## Table of minimum direct gap, electron affinity and ionisation energy for films with (100) faces

All entries in the table come from PW91 calculations in VASP and give the minimum direct gap, electron affinity and ionisation energy of 16 films with (100) faces. The structures had been relaxed with PBE before these calculations.

\begin{tabular}{lrrrrr}
\hline
crystal & crystal structure & film & minimum direct gap (eV) & electron affinity (eV) & ionisation energy (eV) \\
\hline
In3Cu5O4(100) & P2 & 4.5 Å & 0.5 & 3.87 & 4.324 \\
Pb3SeS2(100) & C2/m & 19.3 Å & 0.5 & 4.09 & 4.536 \\
Sc5AlN6(100) & C2/m & 6.7 Å & 0.5 & 2.84 & 3.309 \\
Pb5Te2Se3(100) & C2/m & 12.9 Å & 0.7 & 4.09 & 4.734 \\
Cs2Se3(100) & Cmc2\_1 & 8.1 Å & 1.1 & 3.31 & 4.418 \\
BiSbSe3(100) & Pnma & 5.8 Å & 1.2 & 4.53 & 5.453 \\
SiGe5(100) & Imm2 & 8.1 Å, H-capped & 1.2 & 3.58 & 4.596 \\
ScSnSe2I(100) & I-4m2 & 9.0 Å & 1.4 & 4.32 & 5.708 \\
Ga2O3(100) & C2/m & 6.1 Å & 2.1 & 5.08 & 7.128 \\
MgSiN2(100) & Pna2\_1 & 10.6 Å & 2.2 & 2.68 & 4.803 \\
SiGeO4(100) & Cmmm & 6.1 Å & 3.1 & 5.18 & 8.249 \\
LaTi2TaO8(100) & I-4m2 & 7.1 Å & 3.2 & 3.79 & 6.887 \\
CdSO4(100) & Pmn2\_1 & 6.6 Å & 3.2 & 4.80 & 7.720 \\
Na3HF2(100) & C2/m & 10.0 Å & 3.6 & 1.04 & 4.549 \\
LaAlO3(100) & I4/mcm & 10.8 Å & 3.8 & 2.45 & 6.206 \\
HfO2(100) & Pca2\_1 & 5.3 Å & 4.1 & 3.22 & 7.309 \\
\hline
\end{tabular}

The ionisation energy is usually higher where the minimum direct gap is larger. The trend does not hold for Na3HF2(100) and ScSnSe2I(100), among others: Na3HF2(100) has the larger minimum direct gap of the two (3.6 eV against 1.4 eV) but a lower ionisation energy (4.549 eV against 5.708 eV). The 5 crystals that contain selenium have a mean minimum direct gap of 1.0 eV, the others one of 2.5 eV.